This table covers 13 films with (001) faces that contain germanium. For each crystal it gives ionisation energy, band gap and electron affinity. The values come from PBE calculations run in Quantum ESPRESSO.

```
crystal	crystal structure	film	ionisation energy (eV)	band gap (eV)	electron affinity (eV)
SiGeSn2(001)	C2/m	15.0 Å, H-capped	4.43	0.235	4.194
GeTe(001)	Pnma	8.5 Å	4.63	0.612	4.014
GeSnO4(001)	P2_1/c	7.7 Å	7.21	1.155	6.058
Ge5Se2O8(001)	–	9 Å, Se at the surface	6.32	1.179	5.138
Ge(001)	P4_32_12	7.1 Å, H-capped	5.18	1.428	3.755
Ge5S2O8(001)	–	9 Å, S at the surface	6.93	1.478	5.456
Si4Ge(001)	C2/m	8.3 Å, H-capped	5.04	1.512	3.523
Si3Ge(001)	Cmcm	5.9 Å, H-capped	4.83	1.528	3.301
Al4GeO8(001)	C2/m	15.2 Å	6.58	1.883	4.699
TiGe2O6(001)	C2	5.9 Å	7.78	2.807	4.970
Ga2Ge2O7(001)	C2/c	9.3 Å	7.35	2.810	4.541
HfGeO4(001)	I4_1/a	5.3 Å	7.38	3.191	4.193
ZrGeO4(001)	I4_1/a	8.0 Å	7.49	3.671	3.818
```

The ionisation energy is highest for TiGe2O6(001) (7.78 eV) and lowest for SiGeSn2(001) (4.43 eV). Sorting by ionisation energy gives a rough picture of the band gap. Crystals with a higher ionisation energy mostly also have a larger band gap. Compare GeSnO4(001) with Si3Ge(001). The ionisation energy is 7.21 eV for GeSnO4(001) and 4.83 eV for Si3Ge(001), so it is higher for GeSnO4(001). The band gap is 1.155 eV for GeSnO4(001) and 1.528 eV for Si3Ge(001), which is smaller for GeSnO4(001). The 8 crystals that contain oxygen have a mean ionisation energy of 7.13 eV. The other crystals have a mean ionisation energy of 4.82 eV.